The following values of lattice parameters a for 9 crystals of space group P3m1 that contain carbon are calculated, not measured. The calculations used r2SCAN as implemented in VASP 6.6.1. Unlike the other columns, the mean atomic mass is fixed by the formula and was not calculated.

| crystal | a (Å) | mean atomic mass (u) |
|---|---|---|
| Hf3Nb3Al2C4 | 3.21 | 76.3 |
| TaWSi2C4 | 3.17 | 58.6 |
| NbWSi2C4 | 3.15 | 47.6 |
| Ti2TaSiC4 | 3.31 | 44.1 |
| VWSi2C4 | 3.10 | 42.4 |
| TiNb3Si2C6 | 3.27 | 37.9 |
| Si4GeSnC4 | 3.31 | 35.2 |
| MgAl2GeC | 3.75 | 32.6 |
| NbCrSi3C5 | 3.14 | 28.9 |

The mean atomic mass shows no obvious dependence on the lattice parameter a across the table. Crystals that contain tungsten, of which there are 3, have a mean lattice parameter a of 3.14 Å. The rest average 3.33 Å. For VWSi2C4 3.10 Å, NbWSi2C4 3.15 Å, TaWSi2C4 3.17 Å, which differ only in one element taken from successive rows of the same group, the lattice parameter a rises each time.